## Comparing silver vacancies in crystals that contain silver by outward shift of the neighbours, maximum shift of a host atom and defect formation energy

The table below lists the outward shift of the neighbours, maximum shift of a host atom and defect formation energy of 9 silver vacancies in crystals that contain silver, all calculated with MACE-MPA-0 in MACE 0.3.16.

```
crystal    crystal structure                                                               defect  mean outward shift of neighbours (Å)  max. shift of a host atom (Å)  defect formation energy (eV)
Ag2O                   Pn-3m                                         Ag vacancy, cell of 23 atoms                                −0.252                           0.25                           0.0
Cu3AgBr4               P-42m  Ag vacancy, −2% biaxial strain in the (001) plane, cell of 31 atoms                                −0.160                           0.16                          −0.6
CoAgAs4               P2_1/c                                         Ag vacancy, cell of 23 atoms                                −0.054                           1.17                           0.0
AlAg6Sn                 Pmm2                           Ag vacancy (site 3 of 4), cell of 31 atoms                                −0.052                           0.16                           0.5
InAg3             Cu3Au type                                         Ag vacancy, cell of 31 atoms                                −0.042                           0.09                           0.5
InAg6Sn               P4/mmm                 Ag vacancy (next to 8 Ag and 4 In), cell of 31 atoms                                −0.039                           0.07                           0.5
InAg9SnSb               P4mm           Ag vacancy (next to 8 Ag, 2 In and 2 Sn), cell of 23 atoms                                −0.032                           0.09                           0.4
NaAg2            cubic Laves                                         Ag vacancy, cell of 23 atoms                                −0.011                           0.03                           0.7
CaAg                    Cmcm                                         Ag vacancy, cell of 23 atoms                                 0.003                           0.08                           0.1
```

There is a rough trend that the maximum shift of a host atom is smaller where the outward shift of the neighbours is larger. The Ag vacancy in CoAgAs4 and the Ag vacancy in Ag2O do not follow this. The outward shift of the neighbours of the Ag vacancy in CoAgAs4 is larger (−0.054 Å versus −0.252 Å), but its maximum shift of a host atom of 1.17 Å is larger than the 0.25 Å of the Ag vacancy in Ag2O. The outward shift of the neighbours ranges from −0.252 Å for the Ag vacancy in Ag2O up to 0.003 Å for the Ag vacancy in CaAg.

These are neutral defects, with energies given for exchange of atoms with the pure elements.